Calculated maximum zone-centre phonon frequency without LO shift, minimum direct gap and minimum optical phonon frequency for crystals that contain nitrogen

The table lists 12 crystals that contain nitrogen with their maximum zone-centre phonon frequency without LO shift, minimum direct gap and minimum optical phonon frequency. All values were calculated with PBEsol in Quantum ESPRESSO 7.5.

| crystal | max. phonon at Γ, no LO shift (cm⁻¹) | minimum direct gap (eV) | min. optical phonon at Γ (cm⁻¹) |
|---|---|---|---|
| LiMgN (half-Heusler) | 492.1 | 2.45 | 442.30 |
| AlGa3In2N6 (P31m) | 725.4 | 1.23 | 116.76 |
| NaNO2 (Imm2) | 1337.5 | 2.57 | 127.45 |
| Y3Al2InN6 (P31m) | 681.0 | 1.32 | 116.03 |
| ScInN2 (Pmma) | 588.6 | 1.09 | 63.68 |
| SrCaNF (R3m) | 453.0 | 1.89 | 120.21 |
| YSc2InN4 (I4/mmm) | 539.0 | 0.62 | 109.36 |
| MgSiN2 (R3m) | 1047.4 | 1.57 | 198.33 |
| Au4BrN (P-43m) | 657.0 | 1.04 | 22.62 |
| NaTiCuN2 (P-4m2) | 546.6 | 1.40 | 107.12 |
| Y2ScAlN4 (R-3m) | 639.4 | 1.19 | 104.03 |
| ScInN2 (P-3m1) | 623.0 | 1.07 | 78.00 |

The largest minimum direct gap belongs to NaNO2, with 2.57 eV. The smallest minimum direct gap belongs to YSc2InN4, with 0.62 eV. Here minimum direct gap and minimum optical phonon frequency mostly rise together. A larger minimum direct gap usually comes with a higher minimum optical phonon frequency.

ScInN2 (Pmma) is an exception. Its minimum direct gap is larger than that of YSc2InN4 (1.09 eV against 0.62 eV). Yet its minimum optical phonon frequency is lower: 63.68 cm⁻¹ against 109.36 cm⁻¹. Split the table in two. The 4 crystals that contain scandium have a mean minimum direct gap of 0.99 eV. The others have a mean of 1.68 eV.